### Calculated values of mean nearest-neighbour distance, density and band gap for crystals that contain indium

For 14 crystals that contain indium, the mean nearest-neighbour distance, density and band gap were calculated with r2SCAN+D4 using VASP 6.6.1, and the results are given in the table.

| crystal | structure | mean nearest-neighbour distance (Å) | density (g/cm³) | band gap (eV) |
|---|---|---|---|---|
| AlInP2 | Pmn2_1 | 2.3987 | 3.728 | 1.84 |
| InP | wurtzite | 2.5464 | 4.751 | 1.17 |
| InAlSb2 | P-4m2 | 2.7163 | 5.019 | 1.01 |
| InSe | P6_3/mmc | 2.6463 | 5.377 | 0.88 |
| In4TeSeS2 | P3m1 | 2.6390 | 5.106 | 0.66 |
| In2Se2S | P3m1 | 2.6549 | 5.585 | 0.52 |
| GaInAg2Te4 | Fmm2 | 2.6963 | 5.937 | 0.20 |
| InAs | wurtzite | 2.6341 | 5.585 | 0.19 |
| InAu2Bi3 | P4/mmm | 3.1632 | 12.357 | 0.00 |
| InAg | P4/mmm | 3.0391 | 9.181 | 0.00 |
| In2PN | P-4m2 | 2.2964 | 5.683 | 0.00 |
| In2SbP | P3m1 | 2.6254 | 5.298 | 0.00 |
| In2Au | antifluorite | 2.8357 | 10.089 | 0.00 |
| InTl2Bi3 | P4/mmm | 3.3216 | 10.333 | 0.00 |

In most cases, the band gap is smaller where the density is higher. Counter to the trend, GaInAg2Te4 shows a band gap of 0.20 eV, which is larger than the 0.00 eV found for In2SbP, even though GaInAg2Te4 has the higher density (5.937 g/cm³ against 5.298 g/cm³). Despite almost equal densities, 5.377 g/cm³ for InSe and 5.298 g/cm³ for In2SbP, the two differ markedly in band gap: 0.88 eV against 0.00 eV.